### Calculated density, minimum direct gap and mean nearest-neighbour distance for crystals of three elements

This table collects calculated values for 12 crystals of three elements. The properties shown are density, minimum direct gap and mean nearest-neighbour distance, and every value comes from SCAN0 calculations in VASP 6.6.1.

| crystal | density (g/cm³) | minimum direct gap (eV) | mean nearest-neighbour distance (Å) |
|---|---|---|---|
| Li2SnTe3 (Imm2) | 4.4 | 2.1 | 2.72 |
| LiAgSe (half-Heusler) | 5.6 | 1.7 | 2.66 |
| LiAgS (half-Heusler) | 4.7 | 2.3 | 2.57 |
| CdGeN2 (I-42d) | 6.9 | 3.1 | 1.95 |
| LaCuO2 (R-3m) | 5.5 | 4.9 | 1.96 |
| Al2HgTe4 (P-42m) | 5.7 | 2.3 | 2.66 |
| ZnAl2Te4 (P-42m) | 4.9 | 3.2 | 2.63 |
| Al2CdTe4 (P-42m) | 5.0 | 3.1 | 2.66 |
| LiAgTe (half-Heusler) | 6.0 | 2.0 | 2.79 |
| CdGeP2 (I-42d) | 4.6 | 2.6 | 2.38 |
| CdGeAs2 (I-42d) | 5.6 | 1.3 | 2.47 |
| CaAl2Te4 (P-42m) | 3.9 | 3.1 | 2.69 |

Of all the crystals in the table, CdGeN2 has the highest density, at 6.9 g/cm³, and CaAl2Te4 has the lowest density, at 3.9 g/cm³. Sorting the crystals by minimum direct gap does not bring any order into the density. In this table, the two properties are not clearly related. Look at the series CdGeN2 6.9 g/cm³, CdGeP2 4.6 g/cm³, CdGeAs2 5.6 g/cm³. The crystals share all elements but one, and that one moves down a group. The density changes along the way, but not always in the same direction.